This table lists the maximum atomic spin moment and change in volume per atom of 16 point defects in crystals that contain sulfur. All values were calculated with PBEsol in GPAW.

```
crystal	crystal structure	defect	max. spin moment of an atom (μB)	change in volume (%)
Cs2S3	Cmc2_1	16.7% As	0.211	5.115
Cs6ZnSnS6	Cm	P-doped, cell of 28 atoms	0.242	0.218
BaS	I4/mmm	12.5% Sb, +1% biaxial strain in the (001) plane	0.232	1.732
NaS	P6_3/mmc	Sb-doped, +1% biaxial strain in the (0001) plane, cell of 32 atoms	0.215	1.500
ZnS	zinc blende	6.25% Co	2.101	-0.682
Cs2CrS2	Ibam	25% Br	3.476	8.418
KCrS2	R-3m	Sr-doped, cell of 28 atoms	2.676	-1.649
MnS	R-3m	Fe-doped, cell of 28 atoms	3.925	-1.210
K2TiCuS4	P-6m2	Se-doped, cell of 32 atoms	0.283	1.181
LiHS	Pmc2_1	25% Mn	3.552	-5.937
Rb2GeS3	C2/m	16.7% Br	0.162	4.651
NbCu3S4	P-43m	Pb-doped, cell of 32 atoms	0.214	3.318
CsLaS2	R-3m	As-doped, cell of 28 atoms	0.243	1.037
Mn2SiS4	Pnma	Au-doped, cell of 28 atoms	4.176	-0.294
MnCdS2	R3m	14.3% In	4.108	0.957
K6ZnS4	P6_3mc	6.25% As	0.258	1.156
```

Of all crystals here, Au-doped Mn2SiS4 has the largest maximum atomic spin moment: 4.176 μB. Rb2GeS3 with 16.7% Br has the smallest maximum atomic spin moment: 0.162 μB. Compare the change in volume per atom with the maximum atomic spin moment. On the whole, a larger change in volume per atom comes with a smaller maximum atomic spin moment. Cs2CrS2 with 25% Br and P-doped Cs6ZnSnS6 break the pattern. Cs2CrS2 with 25% Br has the larger change in volume per atom, at 8.418 % against 0.218 %. Its maximum atomic spin moment, 3.476 μB, is larger than the 0.242 μB of P-doped Cs6ZnSnS6. The 3 crystals that contain manganese have a mean maximum atomic spin moment of 4.070 μB. For the others the mean is 1.067 μB.